**Calculated mean nearest-neighbour distance and surface energy of films with (100) faces**

The 8 films with (100) faces in the following table are characterised by their mean nearest-neighbour distance and surface energy, each value being the result of a calculation with PET-OMAD-S in UPET.

```
crystal        crystal structure    film  mean nearest-neighbour distance (Å)  surface energy (J/m²)
LiZr(100)                 P4/nmm   6.0 Å                                2.951                   1.17
Ta8W(100)                 I4/mmm  14.7 Å                                2.752                   2.70
LaPd2Sb2(100)             P4/nmm   9.3 Å                                2.730                   0.73
Li2Au5(100)                 C2/m   4.7 Å                                2.728                   0.88
Na3PSe4(100)             P-42_1c  14.7 Å                                2.489                   0.27
TiSi(100)                   Pnma  12.8 Å                                2.455                   2.50
IrSi(100)                   Pnma  16.7 Å                                2.395                   2.76
CaN2(100)                 I4/mmm   7.2 Å                                1.603                   0.63
```

The mean nearest-neighbour distance and the surface energy of these crystals do not appear to be related in any clear way. Of the crystals listed, LiZr(100) has the largest mean nearest-neighbour distance, 2.951 Å, and CaN2(100) the smallest, at 1.603 Å. Na3PSe4(100), with a mean nearest-neighbour distance of 2.489 Å, and TiSi(100), with 2.455 Å, are hardly to be told apart by this measure, but their surface energies, 0.27 J/m² and 2.50 J/m², are clearly different.